**Calculated minimum direct gaps of crystals that contain sodium**

Listed here are minimum direct gaps for 9 crystals that contain sodium. The values were obtained from calculations with PBEsol in VASP. Structural relaxation had been carried out separately, with PBE, prior to these calculations. The mean atomic mass is not a calculated result. It follows directly from the chemical formula.

```
crystal        structure  minimum direct gap (eV)  mean atomic mass (u)
NaS                P-62m                    1.598                 27.52
Na2LiGa3Se3S3       P31m                    1.238                 49.60
Na3AsS4          P-42_1c                    1.431                 34.02
Na3NbSe4           I-43m                    1.246                 59.72
Na3LiFe4O8            P1                    1.411                 26.71
Na3AsSe4         P-42_1c                    0.470                 57.47
Na3CuI4             R-3m                    1.657                 80.01
KNaBr2F8            I422                    2.937                 31.16
K2NaCl3            P-3m1                    4.813                 34.59
```

No clear relation between the mean atomic mass and the minimum direct gap is seen in this table. The minimum direct gap ranges from 0.470 eV for Na3AsSe4 to 4.813 eV for K2NaCl3. A mean minimum direct gap of 0.985 eV is found for the 3 crystals that contain selenium. For the others, the mean is 2.308 eV. A similar mean atomic mass, 34.02 u for Na3AsS4 and 34.59 u for K2NaCl3, is accompanied by a clearly different minimum direct gap: 1.431 eV and 4.813 eV respectively.